The table below lists the distance to the site's neighbours and maximum gap near the Fermi level of 9 point defects in crystals that contain carbon, all calculated with PBEsol in GPAW.

| crystal | crystal structure | defect | mean distance to neighbours (Å) | max. gap near the Fermi level (eV) |
|---|---|---|---|---|
| SiC2 | P3m1 | 2.78% Ga | 1.880 | 0.26 |
| SiC | P6_3mc | 25% Ag | 2.143 | 0.28 |
| Si4SnC5 | P3m1 | In-doped, cell of 40 atoms | 2.126 | 0.75 |
| TiSi3C4 | P-4m2 | Sc-doped, cell of 32 atoms | 2.148 | 0.78 |
| GeC | zinc blende | 6.25% P | 2.276 | 0.94 |
| TiSiC2 | P6_3mc | Sb-doped, cell of 32 atoms | 2.102 | 1.00 |
| Al2CS | P3m1 | Si-doped, cell of 36 atoms | 1.793 | 1.58 |
| LiC | Immm | Mg-doped, cell of 32 atoms | 2.338 | 2.97 |
| C | I4_1/amd | 6.25% B, −1% biaxial strain in the (001) plane | 1.565 | 3.40 |

The distance to the site's neighbours is largest for Mg-doped LiC and smallest for C with 6.25% B, with values of 2.338 Å and 1.565 Å respectively. Within this table, knowing the distance to the site's neighbours of a crystal gives little indication of its maximum gap near the Fermi level.